**Calculated band gap, ionisation energy and electron affinity of films with (100) faces**

Below are the band gap, ionisation energy and electron affinity of 14 films with (100) faces. They come from HSE06@PBE calculations in GPAW. All geometries had been optimized with r2SCAN before this work.

| crystal | crystal structure | film | band gap (eV) | ionisation energy (eV) | electron affinity (eV) |
|---|---|---|---|---|---|
| SrHBr(100) | P4/nmm | 6.3 Å | 4.74 | 6.02 | 1.3 |
| MgZn4S5(100) | Imm2 | 5.7 Å | 3.73 | 6.85 | 3.1 |
| GaAlN2(100) | Pca2_1 | 8.2 Å | 3.34 | 6.50 | 3.2 |
| AlGa2N3(100) | Imm2 | 9.5 Å | 3.24 | 6.61 | 3.4 |
| SiGe3(100) | C2/m | 19.5 Å, H-capped | 1.25 | 4.67 | 3.4 |
| Cd2SeS(100) | Pmn2_1 | 4.3 Å | 2.84 | 6.47 | 3.6 |
| Al2InSb3(100) | Imm2 | 8.9 Å | 1.38 | 5.07 | 3.7 |
| Zn2CdSeS2(100) | I-4m2 | 9.9 Å | 2.71 | 6.47 | 3.8 |
| MgHg2Te3(100) | I-4m2 | 6.9 Å | 1.69 | 5.48 | 3.8 |
| Zn2CdS3(100) | Cmc2_1 | 17.8 Å | 3.11 | 6.95 | 3.8 |
| AlIn2As3(100) | I-4m2 | 6.3 Å | 0.93 | 5.36 | 4.4 |
| GaTlTe2(100) | I4/mcm | 12.5 Å | 1.14 | 5.69 | 4.6 |
| CdSeO4(100) | Pmn2_1 | 6.6 Å | 4.14 | 9.13 | 5.0 |
| SnO2(100) | rutile | 12.1 Å | 2.99 | 9.29 | 6.3 |

The highest ionisation energy in the table belongs to SnO2(100) (9.29 eV). The lowest ionisation energy belongs to SiGe3(100) (4.67 eV). A trend links the two properties. When the band gap is larger, the ionisation energy is usually higher as well. Compare SrHBr(100) with SnO2(100). The band gap of SrHBr(100) is larger, at 4.74 eV against 2.99 eV. But its ionisation energy is lower, at 6.02 eV against 9.29 eV.